The distance to the site's neighbours, substitution energy and change in volume per atom of point defects in crystals that contain aluminium

Calculations with SevenNet-0 in SevenNet 0.13.0 gave the distance to the site's neighbours, substitution energy and change in volume per atom of 9 point defects in crystals that contain aluminium, which are collected in the table below.

```json
[
  {"crystal": "Cs3AlF6", "crystal structure": "Fm-3m", "defect": "O-doped, cell of 40 atoms", "mean distance to neighbours (Å)": 1.90, "substitution energy (eV)": 3.951, "change in volume (%)": 0.388},
  {"crystal": "AlCuSe2", "crystal structure": "I-42d", "defect": "Sn-doped, cell of 32 atoms", "mean distance to neighbours (Å)": 2.58, "substitution energy (eV)": 2.356, "change in volume (%)": 1.356},
  {"crystal": "Mg2AlIN2", "crystal structure": "I-4m2", "defect": "Co-doped, cell of 30 atoms", "mean distance to neighbours (Å)": 1.96, "substitution energy (eV)": 2.331, "change in volume (%)": -0.654},
  {"crystal": "Al2AsP", "crystal structure": "P-4m2", "defect": "Ge-doped, cell of 32 atoms", "mean distance to neighbours (Å)": 2.47, "substitution energy (eV)": 1.416, "change in volume (%)": 0.896},
  {"crystal": "Al2GaInN4", "crystal structure": "Pm", "defect": "Sn-doped, cell of 32 atoms", "mean distance to neighbours (Å)": 2.12, "substitution energy (eV)": 1.314, "change in volume (%)": 1.940},
  {"crystal": "AlGa2As3", "crystal structure": "I-4m2", "defect": "Si-doped, −1.2% biaxial strain in the (001) plane, cell of 30 atoms", "mean distance to neighbours (Å)": 2.41, "substitution energy (eV)": 0.649, "change in volume (%)": -0.392},
  {"crystal": "AlRu", "crystal structure": "CsCl type", "defect": "W-doped, cell of 32 atoms", "mean distance to neighbours (Å)": 2.61, "substitution energy (eV)": 0.448, "change in volume (%)": 0.851},
  {"crystal": "Al", "crystal structure": "fcc", "defect": "Si-doped, cell of 27 atoms", "mean distance to neighbours (Å)": 2.83, "substitution energy (eV)": 0.283, "change in volume (%)": -0.455},
  {"crystal": "GaAlAs2", "crystal structure": "P4/mmm", "defect": "Zn-doped, cell of 32 atoms", "mean distance to neighbours (Å)": 2.74, "substitution energy (eV)": 0.270, "change in volume (%)": 0.050}
]
```

- The largest distance to the site's neighbours in the table was that of Si-doped Al (2.83 Å), and the smallest was that of O-doped Cs3AlF6 (1.90 Å).
- The table showed a tendency for the substitution energy to be lower in crystals where the distance to the site's neighbours was larger.
- One exception was Sn-doped AlCuSe2, whose distance to the site's neighbours of 2.58 Å was larger than the 2.12 Å of Sn-doped Al2GaInN4, while its substitution energy, 2.356 eV, was higher than that of Sn-doped Al2GaInN4, 1.314 eV.
- With almost the same distance to the site's neighbours (2.58 Å against 2.61 Å), Sn-doped AlCuSe2 and W-doped AlRu still differed markedly in substitution energy (2.356 eV against 0.448 eV).

The defects carried no charge, and their energies were taken relative to the pure elements with which atoms were exchanged.